# Crystals that contain lanthanum: calculated Drude plasma energy and transverse speed of sound

I calculated the Drude plasma energy and transverse speed of sound of 16 crystals that contain lanthanum with PBEsol, using VASP 6.6.1, and collect the results in the table below.

| crystal | structure | Drude plasma energy (eV) | transverse speed of sound (km/s) |
|---|---|---|---|
| LaPd2Ge2 | I4/mmm | 5.03 | 2.2 |
| LaAg3B2 | P6/mmm | 5.51 | 2.5 |
| LaPd3 | Cu3Au type | 4.58 | 2.3 |
| LaPt2 | cubic Laves | 3.02 | 2.2 |
| LaPd | Cmcm | 4.82 | 1.5 |
| LaNi2P2 | I4/mmm | 4.07 | 3.5 |
| La3TlC | Pm-3m | 2.98 | 2.2 |
| La3MgO | Pm-3m | 4.66 | 2.4 |
| LaCu5 | P6/mmm | 4.93 | 2.1 |
| LaIr2 | cubic Laves | 2.45 | 2.2 |
| La3InN | Pm-3m | 3.60 | 2.6 |
| La2ZnSi | Amm2 | 2.40 | 1.5 |
| LaZnSi | P6_3/mmc | 3.52 | 3.2 |
| LaCo2Si2 | I4/mmm | 4.01 | 3.4 |
| LaNi2 | cubic Laves | 3.75 | 1.9 |
| LaIr2Si2 | I4/mmm | 4.03 | 3.1 |

In this table I find no clear relation between the transverse speed of sound and the Drude plasma energy.